The following table gives the defect formation energy, outward shift of the neighbours and maximum shift of a host atom of 10 point defects in crystals that contain copper. The values are results of r2SCAN calculations carried out in VASP.

\begin{tabular}{lrrrrr}
\hline
crystal & crystal structure & defect & defect formation energy (eV) & mean outward shift of neighbours (Å) & max. shift of a host atom (Å) \\
\hline
Ba2CuHgO4 & P4/mmm & Hg vacancy, cell of 31 atoms & 1.6 & 0.65 & 0.646 \\
Al9CuAg2 & P4/mmm & Al vacancy (site 3 of 4), cell of 23 atoms & 0.4 & -0.06 & 0.227 \\
Cu2ZnSnS4 & I-4 & Cu vacancy (site 2 of 2), cell of 31 atoms & 0.9 & -0.05 & 0.076 \\
CuP2 & P2\_1/c & P-on-Cu antisite, cell of 24 atoms & 2.4 & 0.12 & 0.351 \\
Al8CuPtW2 & P4/mmm & Pt-on-Al antisite, cell of 24 atoms & 1.0 & -0.05 & 0.177 \\
CuBS2 & I-42d & B-on-Cu antisite, cell of 32 atoms & 4.7 & -0.22 & 0.227 \\
Ti2AlCu & Pmmm & Cu vacancy, cell of 31 atoms & 2.0 & 0.02 & 0.170 \\
Al6Cu3Pt & P3m1 & Al-on-Cu antisite (site 2 of 3), cell of 30 atoms & 1.5 & 0.05 & 0.153 \\
AlCuS2 & I-42d & Cu-on-Al antisite, cell of 32 atoms & 2.8 & 0.01 & 0.104 \\
Cu4I3Cl & P-43m & Cu vacancy, cell of 31 atoms & -0.5 & -0.01 & 0.175 \\
\hline
\end{tabular}

The outward shift of the neighbours and the maximum shift of a host atom show no evident connection here. Of the crystals in the table, the Hg vacancy in Ba2CuHgO4 has the largest maximum shift of a host atom, at 0.646 Å, and the Cu vacancy in Cu2ZnSnS4 the smallest, at 0.076 Å. The defects are treated as neutral, and the pure elements serve as the reference for the atoms exchanged.